**Computed distance to the site's neighbours and maximum atomic spin moment of boron-doped crystals**

Listed are 7 boron-doped crystals with their distance to the site's neighbours and maximum atomic spin moment, all calculated with PBE as implemented in the unnamed code.

| crystal | crystal structure | defect | mean distance to neighbours (Å) | max. spin moment of an atom (μB) |
|---|---|---|---|---|
| Na2CO3 | C2/m | B-doped, cell of 48 atoms | 1.37 | 0.2 |
| SiO2 | P1 | B-doped, cell of 24 atoms | 1.47 | 0.3 |
| MgHfSi2O7 | C2 | B-doped, cell of 33 atoms | 1.49 | 0.4 |
| VSi3C4 | P3m1 | B-doped, cell of 32 atoms | 1.94 | 0.5 |
| Mg2SiSnO6 | R3 | B-doped, cell of 40 atoms | 2.22 | 0.2 |
| TaCrMoC3 | P3m1 | B-doped, +1% biaxial strain in the (0001) plane, cell of 24 atoms | 2.23 | 1.1 |
| Mn2P | P-62m | B-doped, cell of 27 atoms | 2.29 | 2.5 |

Where the maximum atomic spin moment is larger, the distance to the site's neighbours is mostly larger too. The tendency does not hold for B-doped MgHfSi2O7 and B-doped Mg2SiSnO6. With a larger maximum atomic spin moment (0.4 μB against 0.2 μB), B-doped MgHfSi2O7 still has a smaller distance to the site's neighbours (1.49 Å against 2.22 Å). Averaged over the 4 crystals that contain oxygen, the maximum atomic spin moment is 0.3 μB, compared with 1.4 μB for the rest.